This memo covers 15 crystals of space group F-43m that contain silicon. Their minimum optical phonon frequency, maximum zone-centre phonon frequency without LO shift and mean nearest-neighbour distance come from PET-OMat-S calculations run in UPET and are given in the table that follows.

| crystal | min. optical phonon at Γ (cm⁻¹) | max. phonon at Γ, no LO shift (cm⁻¹) | mean nearest-neighbour distance (Å) |
|---|---|---|---|
| SiGeO4 | -116.51 | 1129 | 1.6342 |
| WSiO4 | -92.08 | 1061 | 1.6799 |
| HfSiO4 | 41.89 | 1061 | 1.6836 |
| ZrSiO4 | 50.46 | 1040 | 1.6886 |
| SiGe5N8 | 143.47 | 814 | 1.8979 |
| Hf5SiN8 | 45.21 | 816 | 2.0126 |
| Zr5SiN8 | 33.54 | 780 | 2.0257 |
| BeFeNiSi | 274.66 | 420 | 2.3359 |
| Fe2CoSi | 256.42 | 318 | 2.4299 |
| MnAlCoSi | 240.01 | 361 | 2.4394 |
| ZnFeCoSi | 146.40 | 272 | 2.5024 |
| MnNiRhSi | 134.71 | 253 | 2.5349 |
| CoRe2Si | 160.24 | 241 | 2.5982 |
| Ti2CoSi | 186.80 | 327 | 2.6060 |
| CoW2Si | 151.31 | 256 | 2.6273 |

The largest mean nearest-neighbour distance in the table belongs to CoW2Si, and the smallest mean nearest-neighbour distance belongs to SiGeO4. The table shows an inverse tendency between mean nearest-neighbour distance and maximum zone-centre phonon frequency without LO shift. A larger mean nearest-neighbour distance mostly comes with a lower maximum zone-centre phonon frequency without LO shift. Ti2CoSi and ZnFeCoSi go against this tendency. The mean nearest-neighbour distance of Ti2CoSi (2.6060 Å) is larger than that of ZnFeCoSi (2.5024 Å), yet its maximum zone-centre phonon frequency without LO shift (327 cm⁻¹) is higher than the maximum zone-centre phonon frequency without LO shift of ZnFeCoSi (272 cm⁻¹). When reading the table, treat a negative phonon frequency as an imaginary frequency. This means the structure, as computed, is not stable in this form.